Crystals of space group Pmmm: maximum atomic spin moments

Using FLEUR with PBEsol, the maximum atomic spin moments were calculated for 20 crystals of space group Pmmm, and the results are collected in the table below. The mean atomic mass in the table is not a result of the calculations. It follows directly from the formula of each crystal.

| crystal | mean atomic mass (u) | max. spin moment of an atom (μB) |
|---|---|---|
| MnFe2Co4Ni5 | 58 | 2.707 |
| Fe2CoPt | 91 | 2.682 |
| FeNiPt2 | 126 | 2.966 |
| MnFe6Co5 | 57 | 2.754 |
| Fe2CoNi5 | 58 | 2.779 |
| Mn2Zn4FePt | 78 | 3.171 |
| MnFeNi5Pt | 75 | 3.219 |
| FeCoPdPt | 104 | 3.021 |
| FePt2Mo | 135 | 2.635 |
| Fe2NiPt | 91 | 2.708 |
| MnNi2Mo | 67 | 2.266 |
| Co3Pd | 71 | 1.810 |
| Mn3Ni7PdPt | 73 | 3.240 |
| Fe3Ni7PdPt | 73 | 2.952 |
| Al8Co3Ir5 | 85 | 0.404 |
| Al8Co3Pt5 | 86 | 0.814 |
| Fe3Co3Pt2 | 92 | 2.757 |
| Fe6Co5Ni | 57 | 2.745 |
| Fe3Co3Ni2 | 58 | 2.572 |
| MnFeNi3Pd3 | 76 | 3.682 |

No clear tendency links the mean atomic mass to the maximum atomic spin moment in these results.